For 14 crystals of space group P3m1, the transverse speed of sound, elastic constant C44, minimum optical phonon frequency and Young's modulus were calculated with MACE-MPA-0 in MACE 0.3.16, and the results are collected in the following table.

```
crystal,transverse speed of sound (km/s),C44 (GPa),min. optical phonon at Γ (cm⁻¹),Young's modulus (GPa)
TaNbMo,2.163,85,141.77,154
ScAlAsN,2.203,12,119.74,50
CrCoTeSe,1.901,29,103.55,70
CoNiPd,2.990,82,98.93,227
Si7C5,5.539,78,92.54,226
CoNi2Cu,2.901,57,84.92,198
SrMgCuAs2,2.360,29,80.39,66
Al2CuAg,2.150,28,70.47,76
CuAgSnBi,1.333,22,69.23,43
NiRu2SiGe2,1.062,12,68.96,30
Ta3NbN4,1.782,40,48.06,102
TiCrMoN3,3.074,78,46.12,181
AlGa3In4N8,3.180,52,40.43,159
Al7Co4Cu3,3.031,55,34.34,136
```

A tendency is seen for the Young's modulus to increase with the elastic constant C44: crystals with a higher elastic constant C44 mostly show a higher Young's modulus. The tendency does not hold for TaNbMo and CoNi2Cu. Here TaNbMo has the higher elastic constant C44 (85 GPa, against 57 GPa for CoNi2Cu), but its Young's modulus, 154 GPa, is lower than the 198 GPa found for CoNi2Cu.